For 9 sheets that contain oxygen we compute the electron affinity, ionisation energy, effective hole mass and minimum direct gap with PBEsol in Quantum ESPRESSO. The table gives the values.

```
crystal  electron affinity (eV)  ionisation energy (eV)  hole mass (mₑ)  minimum direct gap (eV)
WMoO4                       5.3                   6.506             0.7                     1.78
AlHO2                       1.4                   5.731             0.8                     4.30
WO2                         4.9                   6.340             0.8                     1.95
Na2O                        1.5                   2.541             1.1                     1.05
MgH2O2                      1.2                   4.468             1.1                     3.27
Pb3SO6                      3.3                   5.983             1.2                     2.79
CaH2O2                      1.2                   4.873             1.3                     3.70
PdSeO3                      4.1                   5.332             2.2                     1.39
Rb2O                        1.1                   1.528             3.1                     0.81
```

Sorting by ionisation energy, we find that the effective hole mass mostly falls as the ionisation energy rises. PdSeO3 departs from this tendency. Its ionisation energy is higher than that of Na2O (5.332 eV against 2.541 eV), but its effective hole mass is larger (2.2 mₑ against 1.1 mₑ). Rb2O has the largest effective hole mass in the table (3.1 mₑ), and WMoO4 has the smallest effective hole mass (0.7 mₑ).